Calculations with PBE in CP2K 2026.2 have given us the maximum gap near the Fermi level and substitution energy of 8 point defects in crystals that contain carbon, which are set out in the table below.

| crystal | crystal structure | defect | max. gap near the Fermi level (eV) | substitution energy (eV) |
|---|---|---|---|---|
| SiC | P6_3mc | In-doped, cell of 32 atoms | 1.72 | 4.56 |
| Si5SnC6 | Cm | Bi-doped, cell of 48 atoms | 1.46 | 2.89 |
| ZrSiC2 | P3m1 | La-doped, cell of 32 atoms | 0.41 | 2.87 |
| Al4C3 | R-3m | Si-doped, cell of 28 atoms | 0.95 | 2.10 |
| SiSnC2 | I-42d | Pb-doped, cell of 32 atoms | 1.33 | 1.27 |
| HfSiC2 | Cm | Nb-doped, −1.5% biaxial strain in the (11-20) plane, cell of 32 atoms | 0.73 | 0.77 |
| ZnHgC2O6 | R-3 | Bi-doped, cell of 40 atoms | 1.68 | -1.14 |
| Si4SnC5 | P3m1 | Nb-doped, cell of 40 atoms | 1.19 | -1.48 |

The maximum gap near the Fermi level and the substitution energy do not appear to be connected in any clear way for these crystals. The substitution energy ranges from -1.48 eV for Nb-doped Si4SnC5 up to 4.56 eV for In-doped SiC. The defects are neutral, and their energies refer to atoms exchanged with the pure elements.